## Table of band gaps for crystals of space group Cmmm that contain carbon

This log entry collects the band gaps of 7 crystals of space group Cmmm that contain carbon, calculated at the LDA level in GPAW 26.7.0. Before these calculations, all crystal structures had been relaxed with r2SCAN. The column for mean atomic mass is fixed by each formula and was not calculated.

```
crystal,band gap (eV),mean atomic mass (u)
BaMgC4,1.718,34.95
Ti3CN2,0.000,30.60
Zr3HfC2N2,0.000,63.02
MgBeC4,2.148,13.56
SrMgC4,1.876,26.66
CaMgC4,1.870,18.74
Hf4CN3,0.000,96.00
```

Sorting by band gap roughly reverses the order by mean atomic mass, with a larger band gap usually meaning a lower mean atomic mass. An exception is BaMgC4 against Ti3CN2. Its band gap is larger (1.718 eV against 0.000 eV), yet its mean atomic mass is higher (34.95 u against 30.60 u).